This table contains calculated values of distance to the site's neighbours and change in volume per atom for 12 point defects in crystals that contain zinc. All calculations were done in GPAW using PBE.

```
crystal     crystal structure                                                              defect  mean distance to neighbours (Å)  change in volume (%)
Mg5ZnSe6                 Cmmm                                                            16.7% Br                           2.8438                   3.9
ZnTe              zinc blende                                          Al-doped, cell of 32 atoms                           2.6858                   1.5
ZnCdTeSe                  R3m                                                              25% Al                           2.6007                   2.1
ZnSnAsP                  Pmm2                                          Cd-doped, cell of 32 atoms                           2.5919                   1.4
ZnSe              zinc blende                                          Au-doped, cell of 32 atoms                           2.5894                   0.7
Zn5Hg3Se8                  Pm                                                            12.5% As                           2.5366                  -0.6
Zn4Te3S                 P-43m                                                            6.25% Cu                           2.5309                  -1.0
ZnCdHgS3                 P3m1                                                              25% Ag                           2.4827                  -1.0
ZnAl2Se4                 Ama2                                                            12.5% As                           2.4825                   1.2
KZnP                 P6_3/mmc  In-doped, −1% biaxial strain in the (0001) plane, cell of 24 atoms                           2.4706                   1.7
ZnHg2Te2Se              I-4m2                                                               10% P                           2.4287                  -2.6
HgZnTe2                  P3m1                                                             5.56% P                           2.4136                  -2.6
```

Although ZnCdHgS3 with 25% Ag and In-doped KZnP are close in distance to the site's neighbours, at 2.4827 Å and 2.4706 Å, their change in volume per atom values of -1.0 % and 1.7 % are clearly different. For most crystals in the table, a larger distance to the site's neighbours corresponds to a larger change in volume per atom.

This does not hold for Au-doped ZnSe and In-doped KZnP: Au-doped ZnSe has the larger distance to the site's neighbours of the two, 2.5894 Å compared with 2.4706 Å, while its change in volume per atom of 0.7 % is smaller than the 1.7 % of In-doped KZnP. Zn5Hg3Se8 with 12.5% As and ZnAl2Se4 with 12.5% As also deviate from the trend: Zn5Hg3Se8 with 12.5% As has the larger distance to the site's neighbours (2.5366 Å against 2.4825 Å), but its change in volume per atom is smaller (-0.6 % against 1.2 %). Separating the 4 crystals that contain mercury from the others gives mean changes in volume per atom of -1.7 % and 1.4 %, respectively.